Listed below are 11 crystals of space group C222 together with their lattice parameter c, lattice parameter b and density, as calculated in SIESTA at the RPBE level.

```
crystal,c (Å),b (Å),density (g/cm³)
V2WGe6,6.73,8.50,8.517
Nb2WGe6,6.85,8.74,8.923
Ta2WGe6,6.83,8.75,10.890
Al8CuAg3,8.96,8.97,4.723
TiSi2O6,5.88,9.51,2.281
Si2SnO6,5.93,9.57,2.986
HfSi2O6,6.04,9.92,3.492
CuAg3Au8,8.71,9.96,13.948
ZrSi2O6,6.07,9.98,2.542
Hf2SnO6,6.81,10.74,4.208
CuAuSn8,6.71,11.93,7.519
```

As a general trend, a crystal with a higher density tends to have a larger lattice parameter c too. One case running against this is Ta2WGe6, whose density (10.890 g/cm³) exceeds that of Al8CuAg3 (4.723 g/cm³) while its lattice parameter c (6.83 Å) is smaller than that of Al8CuAg3 (8.96 Å). The highest density in the table belongs to CuAg3Au8, at 13.948 g/cm³, and the lowest to TiSi2O6, at 2.281 g/cm³.

As a rule, RPBE yields slightly larger volumes than measurement, and correspondingly slightly lower densities.